Titanium-doped crystals: distance to the site's neighbours and substitution energy

Below you'll find distance to the site's neighbours and substitution energy for 13 titanium-doped crystals. These are calculated values. I used VASP 6.6.1 with PBEsol.

| crystal | crystal structure | defect | mean distance to neighbours (Å) | substitution energy (eV) |
|---|---|---|---|---|
| KTaO3 | cubic perovskite | Ti-doped, cell of 40 atoms | 1.9989 | 2.10 |
| Sc3In2N5 | C2/m | Ti-doped, cell of 30 atoms | 2.1670 | 1.37 |
| YScInN3 | P3m1 | Ti-doped, cell of 24 atoms | 2.2017 | 1.09 |
| Sc6AlInC2 | P4/mmm | Ti-doped, cell of 30 atoms | 2.1228 | 0.18 |
| Sc4AlN5 | I4/m | Ti-doped, cell of 30 atoms | 2.1315 | 0.10 |
| Zr4Ru2N | Fd-3m | Ti-doped, cell of 28 atoms | 2.6001 | −0.37 |
| TaNb2VN4 | Pmm2 | Ti-doped, cell of 32 atoms | 2.1536 | −0.58 |
| YSc2N3 | Pmmm | Ti-doped, cell of 24 atoms | 2.1617 | −0.61 |
| Al2GaInN4 | P-42m | Ti-doped, cell of 32 atoms | 1.9921 | −0.63 |
| NbC | I4/mmm | Ti-doped, −0.8% biaxial strain in the (001) plane, cell of 32 atoms | 2.1842 | −0.72 |
| Ta3B4 | Immm | Ti-doped, cell of 35 atoms | 2.4287 | −1.11 |
| WMo3N4 | P-3m1 | Ti-doped, cell of 32 atoms | 2.1797 | −3.20 |
| GeO2 | P4_2/mnm | Ti-doped, cell of 24 atoms | 1.9392 | −3.77 |

The substitution energy ranges from −3.77 eV for Ti-doped GeO2 to 2.10 eV for Ti-doped KTaO3. Substitution energy and distance to the site's neighbours don't seem related here. Neither one tells you much about the other. I split the table. The 5 crystals that contain scandium average 0.43 eV in substitution energy. The remaining ones average −1.03 eV. These are neutral defects. Their energies count atoms as exchanged with the pure elements.